**Calculated elastic constant C11 and volume per atom of crystals of space group R-3m**

We used UPET 0.3.1 with PET-OMat-S to calculate the elastic constant C11 and volume per atom of 12 crystals of space group R-3m. The table shows the values. The column for mean atomic mass is derived from the formula alone.

<table>
<tr><th>crystal</th><th>mean atomic mass (u)</th><th>C11 (GPa)</th><th>volume per atom (Å³)</th></tr>
<tr><td>Ru6GeSn</td><td>99.7</td><td>361.9</td><td>14.95</td></tr>
<tr><td>MnW3</td><td>151.6</td><td>411.9</td><td>15.16</td></tr>
<tr><td>NiPdSi4</td><td>46.2</td><td>184.8</td><td>14.84</td></tr>
<tr><td>InAgSeS</td><td>83.4</td><td>103.0</td><td>21.65</td></tr>
<tr><td>Zn6GaBi</td><td>83.9</td><td>64.4</td><td>18.90</td></tr>
<tr><td>Sc3N2</td><td>32.6</td><td>265.4</td><td>14.38</td></tr>
<tr><td>Sn5Te3Se2</td><td>113.4</td><td>66.2</td><td>30.71</td></tr>
<tr><td>SmLuTe2</td><td>145.1</td><td>88.8</td><td>29.24</td></tr>
<tr><td>NiW</td><td>121.3</td><td>259.8</td><td>13.82</td></tr>
<tr><td>AlGaCu</td><td>53.4</td><td>131.7</td><td>16.19</td></tr>
<tr><td>Fe4Rh</td><td>65.3</td><td>252.8</td><td>11.68</td></tr>
<tr><td>K5AuSb2</td><td>79.5</td><td>29.2</td><td>37.99</td></tr>
</table>

The elastic constant C11 tends to be lower in crystals whose volume per atom is larger. Compare MnW3 and Fe4Rh. The volume per atom is 15.16 Å³ for MnW3 and 11.68 Å³ for Fe4Rh. The elastic constant C11 of MnW3, 411.9 GPa, is nevertheless higher than that of Fe4Rh, 252.8 GPa. MnW3 has the highest elastic constant C11, at 411.9 GPa, and K5AuSb2 the lowest, at 29.2 GPa.